**Computed net spin moment per atom and volume per atom in crystals of three elements**

For this exercise I calculated the net spin moment per atom and volume per atom of 7 crystals of three elements with PBE+U, running VASP, and collected the results in the table below. The mean atomic mass in the table is not a result of the calculations. It follows from the formula alone.

```
crystal    structure  net moment per atom (μB)  mean atomic mass (u)  volume per atom (Å³)
GdAl10Ru2       Cmcm                     0.000                    48                  16.5
LuCoF6      P4_2/mcm                     0.500                    43                  11.7
Fe5IrO8           C2                     0.000                    43                  11.5
KMn8O13          R-3                     1.409                    31                  11.6
Mn3SiO5         C2/m                     0.000                    30                  12.0
Na2CrF5         C2/c                     0.375                    24                  13.9
Li4MnF8           P2                     0.231                    18                  11.6
```

The net spin moment per atom and mean atomic mass columns show no clear relation to each other.